Crystals that contain nitrogen, calculated mean nearest-neighbour distance and maximum zone-centre phonon frequency without LO shift

VASP 6.6.1 calculations with r2SCAN gave the mean nearest-neighbour distance and maximum zone-centre phonon frequency without LO shift of the 9 crystals that contain nitrogen set out in the table. A caution: some of these crystals exist only on paper, and calculations like these cannot show whether they can be made.

```
crystal     structure  mean nearest-neighbour distance (Å)  max. phonon at Γ, no LO shift (cm⁻¹)
Sc2Al2InN5       R-3m                               2.1643                                   734
Sc2Ga3InN6      P-3m1                               2.1778                                   681
Al3AsN2         I-4m2                               2.0192                                   640
ScGaN2           P3m1                               1.9898                                   634
Th2SbN2        I4/mmm                               2.6044                                   557
YSc2N3           Immm                               2.2750                                   556
MoN           WC type                               2.1809                                   502
Ca6PbBiN2       Fm-3m                               2.6534                                   396
LaN          wurtzite                               2.4430                                   387
```

Mean nearest-neighbour distance and maximum zone-centre phonon frequency without LO shift broadly run against each other here: a larger mean nearest-neighbour distance usually comes with a lower maximum zone-centre phonon frequency without LO shift. Compare Sc2Al2InN5 and ScGaN2. Although Sc2Al2InN5 has the larger mean nearest-neighbour distance (2.1643 Å, with 1.9898 Å for ScGaN2), its maximum zone-centre phonon frequency without LO shift is higher, at 734 cm⁻¹ against 634 cm⁻¹.